Using GPAW, the band gaps of 13 crystals that contain magnesium were calculated with GLLB-SC. The results are set out in the table below. The geometries were not relaxed with the method used here but beforehand with r2SCAN. The mean atomic mass needs no calculation of this kind, since it follows from the formula alone.

| crystal | mean atomic mass (u) | band gap (eV) |
|---|---|---|
| MgH2 (Pnma) | 9 | 4.292 |
| MgC2 (I4/mmm) | 16 | 3.130 |
| Mg2C (antifluorite) | 20 | 1.929 |
| MgZn4O5 (Imm2) | 37 | 2.863 |
| MgZnSeS (P3m1) | 50 | 3.391 |
| MgCdS2 (R-3m) | 50 | 2.852 |
| MgSe (wurtzite) | 52 | 5.019 |
| Mg3HgSe2S2 (Cm) | 62 | 2.566 |
| MgCd5S6 (Cm) | 65 | 2.818 |
| MgZn2Se3 (P3m1) | 65 | 2.724 |
| BaMg2As2 (P-3m1) | 67 | 2.270 |
| Ca2MgTe3 (Cc) | 81 | 5.158 |
| MgTe2 (Pa-3) | 93 | 1.980 |

The mean atomic mass and the band gap of these crystals do not appear to be related in any clear way. The band gap ranges from 1.929 eV for Mg2C to 5.158 eV for Ca2MgTe3.